The table below lists the minimum direct gap and volume per atom of 10 crystals of three elements. All values were calculated with TM in VASP.

```
crystal           minimum direct gap (eV)  volume per atom (Å³)
LaNbO4 (I4_1/a)                     4.336                14.014
VAlO4 (Cmcm)                        3.164                10.727
ZrSi3O8 (Cmmm)                      2.936                 9.086
AlAgO2 (R-3m)                       2.910                10.999
Hf3SiO8 (Immm)                      2.718                11.252
CaMg3Se4 (Cm)                       2.696                27.902
Rb2SeCl6 (Fm-3m)                    2.663                26.816
HfTiO4 (I4_1md)                     2.599                11.507
LuSiO (R-3m)                        1.018                16.072
B2PN (P-4m2)                        0.380                 8.603
```

A clear link between volume per atom and minimum direct gap is not apparent in this set of crystals. The smallest volume per atom in this set, 8.603 Å³, belongs to B2PN, and the largest volume per atom, 27.902 Å³, belongs to CaMg3Se4. The table can be split into the 7 crystals that contain oxygen and the rest. The mean volume per atom is 11.951 Å³ for the first group and 21.107 Å³ for the second.